## Calculated lattice parameter c and lattice parameter b of crystals of space group Pnma

Calculations with optB86b-vdW, performed in VASP, provide the lattice parameter c and lattice parameter b of 6 crystals of space group Pnma, which are shown in the table.

```
crystal  c (Å)  b (Å)
SnSe      4.43   4.19
NiGe      5.81   3.48
CoSi      5.99   2.92
IrGe      6.31   3.61
RhGe      6.45   3.34
ZrTe      6.97   3.76
```

No clear connection between the lattice parameter c and the lattice parameter b can be seen among these crystals. The values of lattice parameter c span the interval between SnSe, at 4.43 Å, and ZrTe, at 6.97 Å.